Below are 9 crystals of space group R3m that contain phosphorus. For each one the elastic constant C11, estimated Vickers hardness, elastic constant C33 and elastic constant C44 were calculated with PET-OMAD-S, using UPET.

| crystal | C11 (GPa) | estimated Vickers hardness (GPa) | C33 (GPa) | C44 (GPa) |
|---|---|---|---|---|
| In5Sb4P | 74.4 | 3.07 | 83 | 18 |
| In8SbAs4P3 | 96.5 | 3.94 | 102 | 23 |
| Ga3In4As2P5 | 115.5 | 5.07 | 128 | 29 |
| AlInP2 | 125.4 | 5.13 | 137 | 29 |
| Al4As3P | 128.5 | 5.65 | 137 | 33 |
| Al5In2P7 | 133.1 | 5.57 | 147 | 32 |
| Al3Ga2AsP4 | 142.0 | 6.35 | 151 | 36 |
| B5Sb2P3 | 271.5 | 14.40 | 304 | 83 |
| B5P3N2 | 364.0 | 22.90 | 538 | 160 |

Of all the crystals, B5P3N2 has the highest estimated Vickers hardness. It is 22.90 GPa. At the other end stands In5Sb4P, with 3.07 GPa. There is a trend. A higher estimated Vickers hardness tends to go with a higher elastic constant C44.